Here are the defect formation energy and maximum atomic spin moment for 9 point defects in crystals that contain boron. All values were calculated with r2SCAN, using VASP.

| crystal | crystal structure | defect | defect formation energy (eV) | max. spin moment of an atom (μB) |
|---|---|---|---|---|
| BAsO4 | I-4 | As vacancy, cell of 29 atoms | 9.43 | 0.202 |
| KBe2BO3F2 | R32 | K vacancy, cell of 35 atoms | 7.12 | 0.133 |
| Al3BN4 | Cmc2_1 | Cu interstitial, cell of 33 atoms | 6.67 | 0.129 |
| AlGaB4N6 | Cm | N vacancy (site 6 of 6), cell of 35 atoms | 5.36 | 0.188 |
| Al2GaBAs4 | Pm | As vacancy (site 2 of 4), cell of 31 atoms | 3.68 | 0.278 |
| AlBN2 | Pmc2_1 | H interstitial, cell of 65 atoms | 3.38 | 0.295 |
| Na3BN2 | P2_1/c | B interstitial, cell of 25 atoms | 2.78 | 0.162 |
| Ni20Sn3B6 | Fm-3m | Ni vacancy (14-fold site), cell of 28 atoms | 1.03 | 0.002 |
| B2O3 | P3_121 | F interstitial, cell of 46 atoms | 0.96 | 0.509 |

Of all the crystals here, the F interstitial in B2O3 has the largest maximum atomic spin moment (0.509 μB), while the Ni vacancy in Ni20Sn3B6 has the smallest (0.002 μB). Knowing the defect formation energy of one of these crystals doesn't tell you much about its maximum atomic spin moment. The defects are neutral, and their energies are for atoms exchanged with the pure elements.